## Computed formation energy and mean nearest-neighbour distance, crystals of two elements

This table holds formation energy and mean nearest-neighbour distance of 12 crystals of two elements, each computed with PBEsol using the unnamed plane-wave code.

```
crystal  structure  formation energy (eV/atom)  mean nearest-neighbour distance (Å)
La2O3        P-3m1                       −3.47                                2.419
TiO2        P3_121                       −3.01                                1.806
BaBi         P-6m2                       −0.88                                3.373
HfNi3     P6_3/mmc                       −0.54                                2.528
YNi           Pnma                       −0.42                                2.655
Ir3Ru         Imm2                        0.01                                2.677
AlMo3       P4/mmm                        0.02                                2.706
SiGe3         P3m1                        0.03                                2.417
Si7C            Pm                        0.16                                2.130
WAs2        I4/mmm                        0.18                                2.648
AgMo     CsCl type                        0.94                                2.751
MoC2        P6_222                        1.13                                2.124
```

Of all entries, BaBi has the largest mean nearest-neighbour distance at 3.373 Å, while TiO2 has the smallest at 1.806 Å. This table shows no consistent relation between the formation energy and the mean nearest-neighbour distance.